This table holds volume per atom, density of states near the Fermi level and density for 11 crystals that contain carbon. The calculations used PBEsol as implemented in Quantum ESPRESSO.

| crystal | volume per atom (Å³) | DOS within 0.2 eV of the Fermi level (states/eV per atom) | density (g/cm³) |
|---|---|---|---|
| Au6Si2C (P-62m) | 16.2 | 0.36 | 14.230 |
| WMoC2 (P-6m2) | 10.2 | 0.17 | 12.344 |
| Hf2TiC3 (Immm) | 11.5 | 0.15 | 10.595 |
| TaSiC2 (R-3m) | 9.7 | 0.26 | 9.997 |
| HfTiCN (P4/mmm) | 10.8 | 0.28 | 9.731 |
| Zr4TaC5 (I4/mmm) | 12.3 | 0.20 | 8.169 |
| Ti2MoCN2 (Imm2) | 9.6 | 0.41 | 6.649 |
| ZrTi2C3 (I4/mmm) | 10.9 | 0.14 | 5.639 |
| TiSiGeC (P3m1) | 15.7 | 0.14 | 4.242 |
| SnCN2 (P6_3/mmc) | 16.1 | 0.06 | 4.098 |
| Si2C3 (R3m) | 9.7 | 0.10 | 3.162 |

The highest density of states near the Fermi level is found for Ti2MoCN2 (0.41 states/eV per atom), the lowest density of states near the Fermi level for SnCN2 (0.06 states/eV per atom). The density of states near the Fermi level and the density mostly go together: a higher density of states near the Fermi level usually means a higher density. The trend fails for Ti2MoCN2 and WMoC2. Ti2MoCN2 has the higher density of states near the Fermi level of the two, 0.41 states/eV per atom against 0.17 states/eV per atom. Still, its density is lower, at 6.649 g/cm³ against 12.344 g/cm³.